We calculated the band gaps of 12 crystals of three elements with r2SCAN, using GPAW, and collect the results in the table below. Structural relaxation had been carried out separately with PBEsol before the properties were computed. The mean atomic mass is included for reference and is fixed by the formula, independent of the calculations.

| crystal | structure | mean atomic mass (u) | band gap (eV) |
|---|---|---|---|
| Co2NiS4 | spinel | 43.5 | 0.0 |
| Ta2NbN3 | P-62m | 82.8 | 0.0 |
| CsPtGe3 | I4mm | 109.2 | 0.0 |
| MnCoNi2 | P3m1 | 57.8 | 0.0 |
| Ga3SbAs2 | Imm2 | 80.1 | 0.6 |
| MnCdTe2 | Cm | 105.6 | 1.6 |
| TiGeO4 | Cmmm | 30.7 | 1.7 |
| GeSnO4 | I4_1md | 42.6 | 1.7 |
| Al3GaP4 | P-43m | 34.3 | 2.0 |
| Zn2SeS | P-4m2 | 60.4 | 2.2 |
| Si3SnO8 | C2 | 27.6 | 4.2 |
| SrCaF4 | R-3m | 33.9 | 7.7 |

For the majority of entries, a crystal whose band gap is larger than that of another has a lower mean atomic mass. Comparing MnCdTe2 and Co2NiS4 shows a deviation from this behaviour, since MnCdTe2 combines a larger band gap (1.6 eV against 0.0 eV) with a mean atomic mass that is higher (105.6 u against 43.5 u).